Below you'll find mean nearest-neighbour distance and layer spacing of 6 sheets that contain tin, as calculated with PET-OMAD-S+D3(BJ) in UPET.

| crystal | form | mean nearest-neighbour distance (Å) | layer spacing (Å) |
|---|---|---|---|
| TiSnF8 | 2 layers | 1.8719 | 3.975 |
| SnS2 | parallel, S over a deeper S | 2.5591 | 5.596 |
| HfSnSe2S2 | 2 layers | 2.5767 | 5.787 |
| SnSeS | parallel, S over Se | 2.6126 | 6.509 |
| ZnSnSe2 | parallel, Se over Zn | 2.5285 | 7.593 |
| GeSnBi4Se8 | 2 layers | 2.7998 | 13.026 |

There is a tendency for layer spacing and mean nearest-neighbour distance to rise together: where the layer spacing is larger, the mean nearest-neighbour distance is usually larger too. ZnSnSe2 goes against this: its layer spacing is larger than that of HfSnSe2S2 (7.593 Å against 5.787 Å), yet its mean nearest-neighbour distance is smaller, 2.5285 Å against 2.5767 Å. Of all entries, GeSnBi4Se8 shows the largest layer spacing, 13.026 Å, and TiSnF8 the smallest, 3.975 Å.